For 12 crystals that contain yttrium, the band gaps were calculated with r2SCAN using VASP 6.6.1, and the results are collected in the table below. Prior to these calculations, the crystal structures were relaxed with PBE. The mean atomic mass listed in the table is not a result of the calculations but follows directly from the chemical formula.

```json
[
  {"crystal": "LiYF4", "structure": "R-3m", "band gap (eV)": 7.53, "mean atomic mass (u)": 29},
  {"crystal": "LaYRu6Sn4", "structure": "P6/mmm", "band gap (eV)": 0.00, "mean atomic mass (u)": 109},
  {"crystal": "YScO3", "structure": "P2/m", "band gap (eV)": 3.99, "mean atomic mass (u)": 36},
  {"crystal": "Y3GaN4", "structure": "P3m1", "band gap (eV)": 1.09, "mean atomic mass (u)": 49},
  {"crystal": "LaYRh6Sn4", "structure": "P6/mmm", "band gap (eV)": 0.00, "mean atomic mass (u)": 110},
  {"crystal": "YPdGe", "structure": "half-Heusler", "band gap (eV)": 0.00, "mean atomic mass (u)": 89},
  {"crystal": "LaYGa2O6", "structure": "P4/mmm", "band gap (eV)": 3.50, "mean atomic mass (u)": 46},
  {"crystal": "La5YO9", "structure": "P3m1", "band gap (eV)": 4.26, "mean atomic mass (u)": 62},
  {"crystal": "YPbPO", "structure": "P4/mmm", "band gap (eV)": 0.00, "mean atomic mass (u)": 86},
  {"crystal": "NaYSe2", "structure": "R-3m", "band gap (eV)": 2.31, "mean atomic mass (u)": 67},
  {"crystal": "Y2TaNbO8", "structure": "P2", "band gap (eV)": 3.98, "mean atomic mass (u)": 48},
  {"crystal": "Y2C", "structure": "R-3m", "band gap (eV)": 0.00, "mean atomic mass (u)": 63}
]
```

On the whole, the band gap is smaller where the mean atomic mass is higher. The tendency does not hold for La5YO9 and LaYGa2O6. The mean atomic mass is 62 u for La5YO9 and 46 u for LaYGa2O6, but the band gap of La5YO9, 4.26 eV, is larger than the 3.50 eV of LaYGa2O6. La5YO9 and Y2C have nearly the same mean atomic mass (62 u and 63 u), yet their band gap differs clearly (4.26 eV against 0.00 eV).